Below are 7 crystals that contain tin, each with its density, band gap and volume per atom as calculated with PBEsol+D3(BJ) in SIESTA 5.4.2.

| crystal | structure | density (g/cm³) | band gap (eV) | volume per atom (Å³) |
|---|---|---|---|---|
| SiSn3 | P-4m2 | 5.262 | 0.000 | 30.31 |
| Sn3N4 | P6_3/m | 5.873 | 0.000 | 16.65 |
| GeSn3O8 | Immm | 6.590 | 0.437 | 11.69 |
| SnS2 | I-42d | 4.095 | 1.377 | 24.71 |
| SnSiO4 | Pmmm | 5.711 | 1.394 | 10.21 |
| Si3SnC4 | P-43m | 4.524 | 1.663 | 11.52 |
| MgSnO3 | R32 | 5.572 | 2.032 | 11.38 |

Same band gap within a small margin, 1.377 eV for SnS2 and 1.394 eV for SnSiO4, but a clear gap in volume per atom: 24.71 Å³ and 10.21 Å³. Crystals with a larger band gap mostly have a smaller volume per atom. SnS2 and Sn3N4 go against this. SnS2 has the larger band gap, 1.377 eV to 0.000 eV, while its volume per atom of 24.71 Å³ is larger than the 16.65 Å³ of Sn3N4.